Calculated mean nearest-neighbour distance and density are tabulated for 16 crystals that contain iridium. Calculations were done with PET-OMat-S in UPET.

| crystal | mean nearest-neighbour distance (Å) | density (g/cm³) |
|---|---|---|
| Al12CuIr3 (Pmm2) | 2.515 | 6.40 |
| NiIr2RuSi8 (P2/m) | 2.404 | 7.09 |
| Ti2IrRuSi4 (Pm) | 2.424 | 7.33 |
| V2IrRuO6 (R3) | 2.038 | 7.62 |
| TiIr2WO8 (Immm) | 1.994 | 9.18 |
| Li3Nb2Ir3B (R3m) | 2.184 | 11.06 |
| Fe2Ni3Pd2Ir (Pmm2) | 2.531 | 11.25 |
| Al4Pt3Ir (Pm) | 2.541 | 11.87 |
| Pt7IrSi8 (Pm) | 2.422 | 12.19 |
| Co3Ir (Pmm2) | 2.518 | 12.88 |
| Fe2Ni2PdIr3 (Pmm2) | 2.599 | 14.45 |
| CrFeIr4Ge2 (R-3m) | 2.548 | 14.71 |
| Ir3Ru3W2 (P-6m2) | 2.710 | 17.87 |
| Ir3Mo (P6_3/mmc) | 2.720 | 19.13 |
| Ir5Ru (C2/m) | 2.716 | 20.45 |
| Pt3Ir (P-6m2) | 2.771 | 20.94 |

Pt3Ir has the highest density in the table, at 20.94 g/cm³. Al12CuIr3 has the lowest, at 6.40 g/cm³. A tendency is seen: as the density rises, the mean nearest-neighbour distance mostly rises with it. The trend is not followed by TiIr2WO8 and Al12CuIr3. The density of TiIr2WO8 is higher (9.18 g/cm³, against 6.40 g/cm³ for Al12CuIr3), while the mean nearest-neighbour distance of TiIr2WO8, at 1.994 Å, is smaller than the 2.515 Å of Al12CuIr3. A mean density of 8.87 g/cm³ is found for the 3 crystals that contain silicon, against 13.68 g/cm³ for the rest.

It is not shown by calculations of this kind that all these crystals can be made. Some have only been described on paper.